**Crystals that contain tin and their elastic constant C11, volume per atom and elastic constant C12**

We report the elastic constant C11, volume per atom and elastic constant C12 of 15 crystals that contain tin. The values were obtained from SevenNet-0 calculations in SevenNet.

```
crystal     structure  C11 (GPa)  volume per atom (Å³)  C12 (GPa)
VCr2Sn        Heusler     227.09                 14.10      160.7
Ca2IrSnO6      P4/mmm     236.44                 12.96      145.6
SnO2           rutile     206.81                 12.60      136.6
Fe2SnPbO6      P4/mmm     146.79                 11.91      133.5
TiSnSO2        P4/mmm     316.84                 14.97      129.1
BaHf2SnO6      P4/mmm     307.43                 14.54      106.7
GeSn4C3         P-43m     141.88                 18.79       85.1
Si5Ge2SnC4       P3m1     180.69                 14.35       78.8
Gd2AuSn4        P-4m2      68.22                 26.91       74.2
SiGeSn2O8       I-4m2     312.67                 11.51       71.7
CoNi2Sn6        P-3m1     109.44                 20.60       69.3
Si9Sn             I-4     125.45                 21.48       53.3
ZnSn2Te3        P-3m1      37.73                 29.63       50.2
Ca3SnO          Pm-3m      87.42                 22.71       36.5
Li2CdSn       Heusler      29.56                 19.19       34.6
```

The largest volume per atom in the table belongs to ZnSn2Te3, at 29.63 Å³, and the smallest volume per atom to SiGeSn2O8, at 11.51 Å³. Crystals with a higher elastic constant C11 tend to have a smaller volume per atom. TiSnSO2 and Fe2SnPbO6 run against this tendency. TiSnSO2 has the higher elastic constant C11 of the two (316.84 GPa against 146.79 GPa), yet its volume per atom is larger (14.97 Å³ against 11.91 Å³). A mean volume per atom of 14.46 Å³ is found for the 7 crystals that contain oxygen, while the other crystals average 20.63 Å³.